Using GPAW 26.7.0 with PBEsol, we obtained the maximum shift of a host atom and density of states near the Fermi level of 10 point defects in crystals that contain nitrogen, listed in the table below.

| crystal | crystal structure | defect | max. shift of a host atom (Å) | DOS within 0.4 eV of the Fermi level (states/eV per atom) |
|---|---|---|---|---|
| Ti2SnCN2 | P3m1 | Sn-on-Ti antisite (next to 6 N), cell of 24 atoms | 0.054 | 0.28 |
| Na2BrN | P-6m2 | He interstitial, cell of 33 atoms | 0.047 | 0.31 |
| HfN | rock salt | N vacancy, cell of 31 atoms | 0.022 | 0.32 |
| ZrTi3N4 | Pm-3m | Zr vacancy, cell of 31 atoms | 0.109 | 0.40 |
| WN | WC type | B interstitial, +1% biaxial strain in the (0001) plane, cell of 37 atoms | 0.759 | 0.43 |
| MoN | P6_3mc | Mo vacancy (site 1 of 2), cell of 31 atoms | 0.128 | 0.44 |
| Ti2AlN | P6_3/mmc | Ti vacancy, cell of 31 atoms | 0.076 | 0.44 |
| HfTiMo2N2 | Pm | B interstitial, cell of 25 atoms | 0.131 | 0.47 |
| ScCu2IN2 | P-6m2 | N vacancy, cell of 23 atoms | 0.478 | 0.48 |
| YMo4N5 | P4/mmm | N vacancy (4-fold site), cell of 29 atoms | 0.256 | 0.63 |

The table shows a tendency for the maximum shift of a host atom to rise along with the density of states near the Fermi level. An exception appears between the B interstitial in HfTiMo2N2 (density of states near the Fermi level 0.47 states/eV per atom, maximum shift of a host atom 0.131 Å) and the B interstitial in WN (density of states near the Fermi level 0.43 states/eV per atom, maximum shift of a host atom 0.759 Å). The density of states near the Fermi level is higher for the B interstitial in HfTiMo2N2, but its maximum shift of a host atom is smaller.

Likewise, the N vacancy in HfN has a higher density of states near the Fermi level than the Sn-on-Ti antisite in Ti2SnCN2 (0.32 states/eV per atom against 0.28 states/eV per atom), and still its maximum shift of a host atom is smaller: 0.022 Å for the N vacancy in HfN, 0.054 Å for the Sn-on-Ti antisite in Ti2SnCN2. The maximum shift of a host atom spans from 0.022 Å for the N vacancy in HfN to 0.759 Å for the B interstitial in WN.